**Chlorine-doped crystals, calculated distance to the site's neighbours and substitution energy**

We calculated distance to the site's neighbours and substitution energy for 9 chlorine-doped crystals with PBE. VASP was used for all runs. The results are listed below.

```
crystal    crystal structure                             defect  mean distance to neighbours (Å)  substitution energy (eV)
InSbTe3                    –  Cl-doped, sheet, cell of 20 atoms                            3.229                     -0.94
Pb2SeS                  R-3m         Cl-doped, cell of 28 atoms                            3.214                     -0.25
PbS                rock salt         Cl-doped, cell of 32 atoms                            3.138                     -0.20
BiSb3Te6                   –  Cl-doped, sheet, cell of 20 atoms                            2.944                     -0.24
MgHgS2                   R3m         Cl-doped, cell of 28 atoms                            2.868                      0.16
ZrCd2O4               spinel         Cl-doped, cell of 28 atoms                            2.723                      2.26
ZnGeSeC                  R3m         Cl-doped, cell of 28 atoms                            2.528                     -0.32
WS2                        –  Cl-doped, sheet, cell of 36 atoms                            2.518                      1.67
Ba2TiSnO6               P4mm         Cl-doped, cell of 40 atoms                            2.481                      3.97
```

- The highest substitution energy is found for Cl-doped Ba2TiSnO6, with 3.97 eV. The lowest is found for Cl-doped InSbTe3, with -0.94 eV.
- Where the distance to the site's neighbours is larger, the substitution energy is mostly lower.
- An exception: Cl-doped PbS has a larger distance to the site's neighbours than Cl-doped ZnGeSeC (3.138 Å against 2.528 Å), yet its substitution energy of -0.20 eV is higher than the -0.32 eV of Cl-doped ZnGeSeC.
- Cl-doped ZnGeSeC and Cl-doped WS2 are close in distance to the site's neighbours (2.528 Å, 2.518 Å) but not in substitution energy (-0.32 eV, 1.67 eV).

The defects are neutral. Their energies are for atoms exchanged with the pure elements.